Point defects in crystals that contain niobium compared by change in volume per atom, density of states near the Fermi level and distance to the site's neighbours

The table lists the change in volume per atom, density of states near the Fermi level and distance to the site's neighbours of 12 point defects in crystals that contain niobium, all calculated with r2SCAN in VASP.

| crystal | crystal structure | defect | change in volume (%) | DOS within 0.4 eV of the Fermi level (states/eV per atom) | mean distance to neighbours (Å) |
|---|---|---|---|---|---|
| Ta4Nb2N3 | C2/m | 25% Sb | 6.2 | 0.31 | 2.62 |
| TiTaNbAl9 | Fmm2 | 11.1% In | 3.5 | 0.25 | 2.87 |
| Ti4Nb3Al9 | P4/mmm | Zr-doped, cell of 32 atoms | 1.2 | 0.57 | 2.89 |
| Nb2GaC | P6_3/mmc | Sn-doped, cell of 32 atoms | 1.2 | 0.40 | 3.02 |
| TiTa2NbC4 | Cmmm | 12.5% B | 1.1 | 0.30 | 2.24 |
| Nb3Al | Pm-3n | 12.5% Mg | 0.6 | 1.19 | 2.96 |
| TiNbGe2 | Cmmm | 25% Ta | 0.6 | 0.48 | 2.63 |
| Hf2Nb2CN3 | Pm | 16.7% O, −0.75% biaxial strain in the (001) plane | 0.3 | 0.25 | 2.33 |
| NbVN2 | P-6m2 | 25% Ta | 0.0 | 0.17 | 2.20 |
| NbGeC2 | P3m1 | 8.33% Ta | 0.0 | 0.30 | 2.06 |
| TaNbN2 | P3m1 | 11.1% Mo | −0.3 | 0.15 | 2.20 |
| HfNb3C4 | R-3m | Ti-doped, cell of 32 atoms | −1.1 | 0.32 | 2.24 |

Crystals with a larger distance to the site's neighbours tend to have a larger change in volume per atom as well. Not every pair fits, however. Compared with Ta4Nb2N3 with 25% Sb, Nb3Al with 12.5% Mg has the larger distance to the site's neighbours, 2.96 Å against 2.62 Å, and still its change in volume per atom of 0.6 % is smaller than the 6.2 % of Ta4Nb2N3 with 25% Sb.